## Results for crystals that contain selenium: density and band gap

GPAW was used with r2SCAN to calculate the density and band gap of 15 crystals that contain selenium. The table gives the results.

```
crystal      structure  density (g/cm³)  band gap (eV)
In3CuAs2Se2      P-4m2            5.606          0.000
In3AuAs2Se2      P-4m2            6.274          0.000
GeSnSe2         P4/mmm            5.866          0.000
Sn6Te2Se3S        C2/m            6.034          0.000
Ba2MgWSe6        Fm-3m            5.910          0.000
SnPb2TeSe2      I4/mmm            7.485          0.000
InAuSe2         I4/mcm            8.302          0.000
MgCd2Se2S         P3m1            5.729          0.737
Pb4Te2SeS         C2/m            7.968          0.847
ScTlSe2           R-3m            6.480          0.881
Al3CuAs2Se2      P-4m2            4.204          1.397
In2CdSe4           I-4            5.343          1.442
CaZnCdSe3         P3m1            4.398          1.456
AlCuSeS            P-4            4.176          1.925
KGaSe2           I-42d            3.848          2.321
```

Crystals with a higher density mostly have a smaller band gap. ScTlSe2 is an exception. Its density is higher than that of In3CuAs2Se2, 6.480 g/cm³ against 5.606 g/cm³. Yet its band gap is larger, 0.881 eV against 0.000 eV. Pb4Te2SeS and GeSnSe2 form another exception. Pb4Te2SeS has the higher density, 7.968 g/cm³ against 5.866 g/cm³. Its band gap is nonetheless larger, 0.847 eV against 0.000 eV. Split the table in two. The 3 crystals that contain tin average 0.000 eV in band gap. The others average 0.917 eV.